# Calculated Fermi velocity and density of states near the Fermi level of crystals that contain platinum

We calculated the Fermi velocity and density of states near the Fermi level of 8 crystals that contain platinum with PBE, using CP2K, and the results are collected in the following table. All structures used here were relaxed beforehand with PBEsol. Only the mean atomic mass is taken directly from the formula rather than from the calculations.

| crystal | structure | mean Fermi velocity (×10⁵ m/s) | mean atomic mass (u) | DOS within 0.2 eV of the Fermi level (states/eV per atom) |
|---|---|---|---|---|
| PtIr | R-3m | 4.926 | 193.7 | 1.326 |
| CuPtSn2 | P-3m1 | 9.083 | 124.0 | 0.365 |
| CrPtSb2 | P-3m1 | 5.328 | 122.6 | 0.565 |
| Ga2Pt | antifluorite | 10.593 | 111.5 | 0.382 |
| AlAgPtRu | F-43m | 3.420 | 107.8 | 0.914 |
| Cu2AgPt | R3m | 8.753 | 107.5 | 0.342 |
| Co2PtRh | P2/m | 2.684 | 104.0 | 1.207 |
| Cu3Pt | C2/m | 6.677 | 96.4 | 0.367 |

For most of the crystals, a higher density of states near the Fermi level goes together with a lower Fermi velocity. One departure from the trend involves Ga2Pt and Cu2AgPt: Ga2Pt has the higher density of states near the Fermi level of the two (0.382 states/eV per atom versus 0.342 states/eV per atom) but the higher Fermi velocity (10.593 ×10⁵ m/s versus 8.753 ×10⁵ m/s).